Table of minimum direct gaps for crystals that contain hydrogen

For 19 crystals that contain hydrogen I calculated the minimum direct gaps with HSE06+D3(BJ), running the calculations in VASP. The results are in the table that follows. The geometries were fixed in advance by a relaxation with r2SCAN+D3(BJ), and these calculations used them as they were. The mean atomic mass is given by the formula and does not depend on the calculations.

\begin{tabular}{lrr}
\hline
crystal & minimum direct gap (eV) & mean atomic mass (u) \\
\hline
Te6H2C7 (P-1) & 1.10 & 56.78 \\
H2Se6C7 (P-1) & 1.84 & 37.33 \\
HgH3CSO3 (C2/c) & 4.33 & 32.85 \\
InH2N (P3m1) & 3.11 & 32.71 \\
GaH2N (P3m1) & 4.93 & 21.44 \\
H2C7S6 (P-1) & 2.02 & 18.56 \\
Te2H16C11 (P-1) & 1.46 & 13.91 \\
H2C4SN (P2\_1/c) & 3.79 & 12.02 \\
H6C14SN2OF2 (P-1) & 0.77 & 11.09 \\
H8SeC9 (P2\_1/c) & 3.33 & 10.84 \\
AlH2N (P3m1) & 6.42 & 10.75 \\
H16Se2C11 (P-1) & 2.45 & 10.56 \\
H10C14SNO (P2\_1/c) & 1.96 & 8.90 \\
H9C14NO (P2\_1/c) & 1.15 & 8.29 \\
H8C9S (P2\_1/c) & 3.52 & 8.23 \\
H3C4N (P-1) & 0.52 & 8.13 \\
H8C13 (P-1) & 0.48 & 7.82 \\
H16C11S2 (P-1) & 2.79 & 7.32 \\
H4C5 (P2\_1/c) & 4.01 & 7.12 \\
\hline
\end{tabular}

Of all the crystals here, AlH2N has the largest minimum direct gap (6.42 eV), while H8C13 has the smallest (0.48 eV). There is no clear tendency linking the minimum direct gaps and the mean atomic masses of these crystals. Of the crystals in the table, 16 contain carbon. Their mean minimum direct gap is 2.22 eV, while the others average 4.82 eV. The series AlH2N 6.42 eV, GaH2N 4.93 eV, InH2N 3.11 eV differs in a single element, taken from successive rows of one group, and the minimum direct gap shrinks from each member to the next.